### Crystals with the antifluorite structure: formation energies

The following data cover 13 crystals with the antifluorite structure. Their formation energies were calculated with RPA@r2SCAN, using VASP. The geometries were taken from an earlier relaxation with r2SCAN. The mean atomic mass requires no calculation, being determined by the formula.

```
crystal  formation energy (eV/atom)  mean atomic mass (u)
Al2Pt                         -0.90                 83.01
Zn2Ge                          0.07                 67.80
Al2Pd                         -0.62                 53.46
Cd2Pt                         -0.23                139.97
Hg2C                           1.52                137.73
Zn2Si                          0.15                 52.95
Cd2Si                          0.24                 84.30
In2Pt                         -0.54                141.57
Be2Si                          0.24                 15.37
Be2C                          -0.36                 10.01
Cu2Ge                          0.17                 66.57
Al2Ru                         -0.30                 51.68
Mg2Si                         -0.22                 25.56
```

The highest formation energy in the table belongs to Hg2C, at 1.52 eV/atom, and the lowest to Al2Pt, at -0.90 eV/atom. Judged from this table, mean atomic mass and formation energy are not related in any obvious manner. With mean atomic masses of 139.97 u and 137.73 u, Cd2Pt and Hg2C are hardly distinguishable by mean atomic mass, yet the formation energy is -0.23 eV/atom for the one and 1.52 eV/atom for the other.